# Computed Fermi velocity and density of states near the Fermi level for crystals of the Cu3Au type

For 8 crystals of the Cu3Au type, I calculated the Fermi velocity and density of states near the Fermi level with PBE as implemented in VASP. The results are collected in the following table. I took the geometries from a prior relaxation with PBEsol. Unlike the other columns, the mean atomic mass was not calculated but obtained from the formula.

| crystal | mean atomic mass (u) | mean Fermi velocity (×10⁵ m/s) | DOS within 0.2 eV of the Fermi level (states/eV per atom) |
|---|---|---|---|
| Sc3In | 62 | 1.81 | 1.8 |
| ScIr3 | 155 | 4.04 | 1.0 |
| ZnPt3 | 163 | 4.08 | 0.9 |
| NiMo3 | 87 | 5.26 | 0.8 |
| MnPt3 | 160 | 4.20 | 0.8 |
| TiZn3 | 61 | 3.65 | 0.8 |
| FeNi3 | 58 | 2.88 | 0.8 |
| GaFe3 | 59 | 2.77 | 0.5 |

The lowest Fermi velocity in this set is that of Sc3In (1.81 ×10⁵ m/s), and the highest is that of NiMo3 (5.26 ×10⁵ m/s). In general, the mean atomic mass is higher where the Fermi velocity is higher, though not in every case. The tendency does not hold for NiMo3 and ZnPt3. The Fermi velocity of NiMo3 is higher (5.26 ×10⁵ m/s, against 4.08 ×10⁵ m/s for ZnPt3). Its mean atomic mass is lower (87 u, against 163 u). A similar departure occurs for FeNi3 relative to Sc3In: the Fermi velocity is higher for FeNi3 (2.88 ×10⁵ m/s versus 1.81 ×10⁵ m/s), but the mean atomic mass is lower for FeNi3 (58 u versus 62 u).